Below are the Young's modulus and longitudinal speed of sound of 10 crystals of space group R-3m. We calculated them with rev-vdW-DF2, using CP2K.

| crystal | Young's modulus (GPa) | longitudinal speed of sound (km/s) |
|---|---|---|
| CsSr4 | 13 | 2.396 |
| Ga2Te2Se | 33 | 3.050 |
| MgAl | 61 | 6.081 |
| Ge2SeS | 108 | 4.965 |
| CaHfAs2 | 124 | 4.611 |
| YAlN2 | 228 | 7.660 |
| ScGaN2 | 252 | 7.719 |
| SrZrN2 | 272 | 7.217 |
| SrHfN2 | 288 | 6.110 |
| ZrTaC2 | 498 | 7.338 |

Crystals with a higher Young's modulus tend to have a higher longitudinal speed of sound as well. The rule is not strict. Compare SrHfN2 and YAlN2. SrHfN2 has the higher Young's modulus, 288 GPa against 228 GPa. But its longitudinal speed of sound, 6.110 km/s, is lower than the 7.660 km/s of YAlN2. The highest longitudinal speed of sound belongs to ScGaN2, with 7.719 km/s. The lowest longitudinal speed of sound belongs to CsSr4, with 2.396 km/s.